## Calculated effective electron mass, band gap and effective hole mass for sheets that contain hafnium

For 6 sheets that contain hafnium, the effective electron mass, band gap and effective hole mass were calculated with LDA, using SIESTA 5.4.2, and are collected in the following table.

| crystal | form | electron mass (mₑ) | band gap (eV) | hole mass (mₑ) |
|---|---|---|---|---|
| HfIN | 2 layers | 0.732 | 0.731 | 0.422 |
| HfS2 | single layer | 0.377 | 0.963 | 0.225 |
| HfSeS | 3 layers | 0.355 | 0.300 | 0.192 |
| HfSnO3 | 2 layers | 0.920 | 2.288 | 0.675 |
| ZrHf2S6 | single layer | 0.401 | 0.933 | 0.224 |
| HfPtSe3S | single layer | 0.406 | 0.494 | 0.433 |

The effective electron mass ranges from 0.355 mₑ for HfSeS to 0.920 mₑ for HfSnO3. The effective hole mass and the effective electron mass broadly rise together: the crystals with a larger effective hole mass mostly have a larger effective electron mass. An exception is seen with HfS2 and ZrHf2S6: HfS2 has the larger effective hole mass (0.225 mₑ against 0.224 mₑ), yet its effective electron mass (0.377 mₑ) is smaller than that of ZrHf2S6 (0.401 mₑ).